Crystals that contain zirconium: calculated density, mean nearest-neighbour distance and density of states near the Fermi level

For 14 crystals that contain zirconium, the density, mean nearest-neighbour distance and density of states near the Fermi level listed here were calculated with vdW-DF-C09, using SIESTA.

```
crystal	structure	density (g/cm³)	mean nearest-neighbour distance (Å)	DOS within 0.2 eV of the Fermi level (states/eV per atom)
ZrPtSe4	P2/m	7.38	2.5961	0.106
ZrHfC2	P4/mmm	9.70	2.3250	0.141
ZrTiC2	Pmmn	5.91	2.2068	0.150
ZrAlN2	P-3m1	5.78	2.1464	0.239
Zr4WC5	R-3m	8.27	2.2880	0.243
Zr5C2N3	R-3m	7.06	2.2955	0.250
ZrN	NiAs type	7.33	2.2858	0.269
ZrTiGe2	Pmn2_1	6.85	2.6361	0.284
ZrSnSe4	P2/m	5.70	2.7092	0.286
ZrTe2	R-3m	6.43	2.8967	0.321
ZrSnTe4	P-3m1	6.50	2.9364	0.373
SrZrTe6	Amm2	6.57	3.0934	0.419
ZrTiGe2	Cmmm	6.79	2.6492	0.454
ZrHfW2Mo2	Imm2	12.77	2.8179	0.491
```

A larger mean nearest-neighbour distance is, for the most part, accompanied by a higher density of states near the Fermi level. An exception appears with ZrPtSe4 and ZrN. Although ZrPtSe4 has the larger mean nearest-neighbour distance (2.5961 Å against 2.2858 Å), its density of states near the Fermi level of 0.106 states/eV per atom is lower than the 0.269 states/eV per atom of ZrN. A further exception is found for ZrTe2 and ZrTiGe2 (Cmmm). ZrTe2 has the larger mean nearest-neighbour distance (2.8967 Å against 2.6492 Å), yet its density of states near the Fermi level of 0.321 states/eV per atom is lower than the 0.454 states/eV per atom of ZrTiGe2 (Cmmm). Similar in mean nearest-neighbour distance (2.6361 Å and 2.6492 Å), the crystals ZrTiGe2 (Pmn2_1) and ZrTiGe2 (Cmmm) nonetheless differ markedly in density of states near the Fermi level, at 0.284 states/eV per atom and 0.454 states/eV per atom. At the top of the range in mean nearest-neighbour distance stands SrZrTe6 with 3.0934 Å, while ZrAlN2, with 2.1464 Å, sits at the bottom.